## Results for crystals that contain oxygen: band gap and density

For 8 crystals that contain oxygen, the table gives the band gap and density as calculated with PBE in the unnamed plane-wave code.

| crystal | structure | band gap (eV) | density (g/cm³) |
|---|---|---|---|
| Zn6GeO7 | C2/m | 0.937 | 6.42 |
| Sc2O3 | R-3c | 4.178 | 3.85 |
| TiO2 | Pbca | 2.394 | 4.03 |
| Sr3LiNbO6 | R-3c | 3.409 | 4.81 |
| LiNb2BiO6 | P4/mmm | 0.000 | 6.32 |
| NbSnPb2O6 | P4/mmm | 0.000 | 8.48 |
| Ca3CdCu2O6 | P2/m | 0.000 | 4.87 |
| Cr3WO8 | Pm | 0.000 | 5.74 |

A larger band gap is, for the most part, accompanied by a lower density. Compare Zn6GeO7 and Ca3CdCu2O6: the first has the larger band gap, 0.937 eV against 0.000 eV, but its density is higher, 6.42 g/cm³ against 4.87 g/cm³.